For 7 films that contain oxygen, the minimum direct gap, electron affinity and ionisation energy were calculated with PBEsol using Quantum ESPRESSO, and the results are given in the table. The geometries used here had been obtained beforehand by relaxation with r2SCAN.

```
crystal       crystal structure    film  minimum direct gap (eV)  electron affinity (eV)  ionisation energy (eV)
NaCNO(11-20)                R3m   3.5 Å                     5.08                     1.6                   6.631
TiO2(010)                  Pbcn  11.2 Å                     2.63                     4.5                   7.115
SiO2(110)                C222_1  13.2 Å                     1.79                     4.5                   6.327
Al2O3(100)                 C2/m   5.8 Å                     4.40                     2.7                   7.005
HfSiO4(010)                Cmmm   9.8 Å                     1.25                     5.6                   6.736
Li2O(111)          antifluorite   5.3 Å                     2.90                     1.0                   3.908
NaNO2(110)                 Imm2  15.2 Å                     2.39                     3.3                   5.670
```

The largest minimum direct gap in the table is found for NaCNO(11-20) (5.08 eV), and the smallest minimum direct gap for HfSiO4(010) (1.25 eV). In most cases, the minimum direct gap is smaller where the electron affinity is larger. The tendency does not hold for NaCNO(11-20) and Li2O(111). With an electron affinity of 1.6 eV, NaCNO(11-20) exceeds Li2O(111) (1.0 eV), but its minimum direct gap, 5.08 eV, is larger than that of Li2O(111), 2.90 eV.